Using UPET with PET-OMat-S+D3(BJ), the defect formation energy and outward shift of the neighbours of 10 point defects in crystals that contain selenium were calculated, and they are listed in the following table.

| crystal | crystal structure | defect | defect formation energy (eV) | mean outward shift of neighbours (Å) |
|---|---|---|---|---|
| GaSe | R3m | Ga vacancy (site 1 of 2), cell of 27 atoms | 2.10 | -0.364 |
| GaInAg2Se4 | I-4 | In-on-Ag antisite (site 2 of 2), cell of 32 atoms | 0.52 | 0.100 |
| WSeS | P-6m2 | S vacancy (site 2 of 2), cell of 47 atoms | 3.79 | -0.020 |
| Ga2SeS | P3m1 | Ga-on-Se antisite (site 4 of 4), cell of 48 atoms | 3.03 | 0.244 |
| Sn2SeS3 | C2/m | S-on-Sn antisite (site 3 of 3), cell of 24 atoms | 2.80 | -0.031 |
| Zn3Se2S | P3m1 | S vacancy, cell of 23 atoms | 3.84 | -0.205 |
| Cd4TeSeS2 | Pm | Cd-on-Te antisite, cell of 32 atoms | 2.36 | -0.012 |
| Ga2In2TeSe3 | P3m1 | Se-on-Te antisite, cell of 32 atoms | -0.67 | -0.035 |
| SeS2 | C2 | S-on-Se antisite, cell of 24 atoms | -0.05 | -0.085 |
| Mo2SeS3 | P3m1 | S-on-Se antisite, cell of 24 atoms | -0.55 | -0.018 |

Comparing the outward shift of the neighbours with the defect formation energy across the table reveals no clear pattern. The outward shift of the neighbours of the Ga-on-Se antisite in Ga2SeS, 0.244 Å, is the largest value in the table, and that of the Ga vacancy in GaSe, -0.364 Å, is the smallest. Only neutral defects are considered, and each energy assumes that atoms are exchanged with the pure elements.